### Point defects in crystals that contain bromine: gap between filled and empty levels and defect formation energy

We ran PBEsol calculations in Quantum ESPRESSO for 16 point defects in crystals that contain bromine. The table shows the resulting gap between filled and empty levels and defect formation energy.

| crystal | crystal structure | defect | gap between filled and empty levels (eV) | defect formation energy (eV) |
|---|---|---|---|---|
| BaNa4S2Br2 | P4/mmm | O interstitial, cell of 37 atoms | 2.1 | −1.059 |
| InBr | Cmcm | In vacancy, cell of 23 atoms | 0.0 | −0.785 |
| Na2BrCl | P4/mmm | Cl-on-Br antisite, cell of 32 atoms | 4.4 | −0.362 |
| CsBr | CsCl type | Cs vacancy, cell of 31 atoms | 0.0 | 0.654 |
| AgBr | rock salt | Cu interstitial, cell of 33 atoms | 0.0 | 1.576 |
| Cs2InAgBr3Cl3 | Fmm2 | Cl vacancy (4-fold site), cell of 29 atoms | 0.0 | 2.037 |
| Cs2YAgBr6 | Fm-3m | H interstitial, cell of 31 atoms | 2.1 | 2.253 |
| Zn2PBr | R3m | Zn vacancy (3-fold site), cell of 27 atoms | 0.0 | 2.459 |
| Li8P2BrCl | P2/m | P vacancy (site 2 of 2), cell of 23 atoms | 0.0 | 3.448 |
| LiAlBr4 | Cmmm | Li vacancy, cell of 47 atoms | 0.0 | 3.569 |
| Na2ZnBr4 | Pnma | Na vacancy (site 2 of 2), cell of 27 atoms | 0.0 | 4.371 |
| Pb2BrClF2 | P4mm | Pb-on-Br antisite, cell of 24 atoms | 0.0 | 4.500 |
| KH2Br3O | Pc | K vacancy, cell of 27 atoms | 0.0 | 4.691 |
| Ba2CuBrO2 | R-3m | O vacancy, cell of 23 atoms | 1.1 | 4.944 |
| Li3BrO | Pm-3m | O vacancy, cell of 39 atoms | 1.2 | 6.464 |
| Ti2BrN2F | – | Ti vacancy (4-fold site), sheet, cell of 23 atoms | 0.2 | 9.990 |

In defect formation energy, the O interstitial in BaNa4S2Br2 sits at the bottom with −1.059 eV. The Ti vacancy in Ti2BrN2F sits at the top with 9.990 eV. Knowing the gap between filled and empty levels of a crystal here does not tell much about its defect formation energy. Crystals that contain oxygen (3 of them) average 5.366 eV in defect formation energy, the rest 2.512 eV. All defects are neutral, and their energies refer to exchange of atoms with the pure elements.